**Elastic constant C11, mean nearest-neighbour distance and elastic constant C12 for a set of crystals that contain niobium**

The table below lists the calculated elastic constant C11, mean nearest-neighbour distance and elastic constant C12 of 8 crystals that contain niobium. All values were obtained with PBEsol in VASP 6.6.1.

```
crystal    structure  C11 (GPa)  mean nearest-neighbour distance (Å)  C12 (GPa)
Ta2NbCN2        P3m1        610                                2.211     206.12
TiNbN2        P4/mmm        531                                2.150     275.86
Zr2HfNbN4      P-6m2        527                                2.230     160.12
NbReW2          P4mm        506                                2.729     209.64
Nb3AlRu2      P4/mmm        354                                2.729     102.38
Nb7Au          Im-3m        291                                2.819     146.96
BaNbPO2       P4/mmm        259                                2.323     129.01
Nb3Al          Fm-3m        171                                2.810     170.32
```

At the upper end of the mean nearest-neighbour distance column stands Nb7Au with 2.819 Å. At the lower end stands TiNbN2 with 2.150 Å. The mean nearest-neighbour distance and the elastic constant C11 tend to move in opposite directions: a larger mean nearest-neighbour distance usually comes with a lower elastic constant C11. Not every pair follows the rule. For NbReW2 the mean nearest-neighbour distance is 2.729 Å and for BaNbPO2 it is 2.323 Å, yet the elastic constant C11 of NbReW2 (506 GPa) is higher than that of BaNbPO2 (259 GPa).